# Volume per atom and formation energy of crystals that contain germanium

For 13 crystals that contain germanium we calculated the volume per atom and formation energy with MS2, using VASP, and the results are collected in the following table. The mean atomic mass simply follows from each formula and does not come from the calculations.

\begin{tabular}{lrrrr}
\hline
crystal & structure & volume per atom (Å³) & formation energy (eV/atom) & mean atomic mass (u) \\
\hline
Si2GeO6 & C2 & 13.0 & -2.4847 & 25.0 \\
TiNbSiGe & Pmm2 & 15.7 & -0.4129 & 60.4 \\
Ni2RuGe & Heusler & 12.0 & 0.0459 & 72.8 \\
Pd2SiGe & P4mm & 14.7 & -0.4394 & 78.4 \\
SiGe5Sn2 & P3m1 & 25.4 & 0.0916 & 78.6 \\
Ge4Te3S & Pm-3m & 24.3 & -0.0445 & 88.2 \\
Nb2W2Si3Ge & Pmm2 & 15.4 & -0.0853 & 88.8 \\
NbWSiGe & Pmm2 & 15.7 & -0.0758 & 94.4 \\
SiGe2Pb & R3m & 26.0 & 0.2812 & 95.1 \\
Cs2PtGe2 & P-3m1 & 45.0 & -0.0182 & 121.2 \\
Ge5Pb3 & Pm & 28.0 & 0.2168 & 123.1 \\
PdPtGe & P-62m & 15.0 & -0.5470 & 124.7 \\
GeSn2Pb3 & Imm2 & 35.6 & 0.2351 & 155.3 \\
\hline
\end{tabular}

The formation energy spans from -2.4847 eV/atom for Si2GeO6 to 0.2812 eV/atom for SiGe2Pb. As a rule of thumb for this table, the formation energy is higher in crystals whose volume per atom is larger. The tendency does not hold everywhere. Compare TiNbSiGe and Ni2RuGe: the volume per atom is 15.7 Å³ for TiNbSiGe and 12.0 Å³ for Ni2RuGe, while the formation energy is -0.4129 eV/atom for TiNbSiGe and 0.0459 eV/atom for Ni2RuGe, so the formation energy of TiNbSiGe is lower. The mean formation energy is 0.2444 eV/atom for the 3 crystals that contain lead and -0.3970 eV/atom for those that do not.